**The substitution energy and distance to the site's neighbours of fluorine-doped crystals that contain nitrogen from calculation**

The table lists the substitution energy and distance to the site's neighbours of 13 fluorine-doped crystals that contain nitrogen, calculated with r2SCAN in VASP 6.6.1.

| crystal | crystal structure | defect | substitution energy (eV) | mean distance to neighbours (Å) |
|---|---|---|---|---|
| HfWCN | P3m1 | F-doped, cell of 36 atoms | -0.91 | 2.34 |
| LiNO3 | R-3c | F-doped, cell of 30 atoms | -0.05 | 1.84 |
| HfN | rock salt | F-doped, cell of 32 atoms | 1.39 | 2.46 |
| Zr2Ti2CN3 | R-3m | F-doped, cell of 32 atoms | -0.35 | 2.39 |
| ZrTiCN | R3m | F-doped, cell of 28 atoms | -0.94 | 2.40 |
| ZrN | rock salt | F-doped, cell of 32 atoms | 0.28 | 2.49 |
| Ti8N5 | P-4m2 | F-doped, cell of 26 atoms | 0.63 | 2.21 |
| Zr3HfCN3 | P3m1 | F-doped, cell of 32 atoms | -2.72 | 2.42 |
| W3MoN4 | P-6m2 | F-doped, cell of 24 atoms | 0.91 | 2.39 |
| TiMoCN | P3m1 | F-doped, cell of 32 atoms | -2.71 | 2.32 |
| TaNbN | P31m | F-doped, cell of 27 atoms | 2.59 | 2.27 |
| NaNO2 | Imm2 | F-doped, cell of 32 atoms | -0.49 | 1.95 |
| TaNO | P2_1/c | F-doped, cell of 24 atoms | 0.71 | 2.19 |

No consistent trend links the substitution energy to the distance to the site's neighbours here. Of the crystals listed, 5 contain carbon. Their substitution energy averages -1.53 eV, that of the others 0.75 eV. F-doped TaNbN has the highest substitution energy in the table, at 2.59 eV, and F-doped Zr3HfCN3 the lowest, at -2.72 eV. All defects are taken as neutral, with energies for atoms exchanged with the pure elements.